## Computed volume per atom and maximum atomic spin moment of crystals of space group C2/c

Below are the volume per atom and maximum atomic spin moment of 8 crystals of space group C2/c, all calculated with PBE+U in VASP.

<table>
<tr><th>crystal</th><th>volume per atom (Å³)</th><th>max. spin moment of an atom (μB)</th></tr>
<tr><td>MnFeSb2O6</td><td>12.98</td><td>4.27</td></tr>
<tr><td>Ta2Zn2NiO8</td><td>11.53</td><td>1.80</td></tr>
<tr><td>VZn4GaO7</td><td>11.81</td><td>1.93</td></tr>
<tr><td>Li3Mn2F7</td><td>11.71</td><td>4.67</td></tr>
<tr><td>Gd2SCl4</td><td>24.45</td><td>6.86</td></tr>
<tr><td>CrSO4F</td><td>12.22</td><td>2.90</td></tr>
<tr><td>NiCuSi2O6</td><td>11.08</td><td>1.81</td></tr>
<tr><td>Na4Fe3Ag2O6</td><td>13.92</td><td>3.68</td></tr>
</table>

The largest volume per atom belongs to Gd2SCl4 (24.45 Å³), while NiCuSi2O6 has the smallest (11.08 Å³). On the whole, the maximum atomic spin moment rises with the volume per atom in this table. CrSO4F and Li3Mn2F7 go the other way. The volume per atom is 12.22 Å³ for CrSO4F and 11.71 Å³ for Li3Mn2F7, so larger for CrSO4F, but the maximum atomic spin moment of CrSO4F is smaller, 2.90 μB against 4.67 μB. Take VZn4GaO7 and Li3Mn2F7. Their volume per atom is almost equal (11.81 Å³ against 11.71 Å³), while their maximum atomic spin moment differs clearly (1.93 μB against 4.67 μB).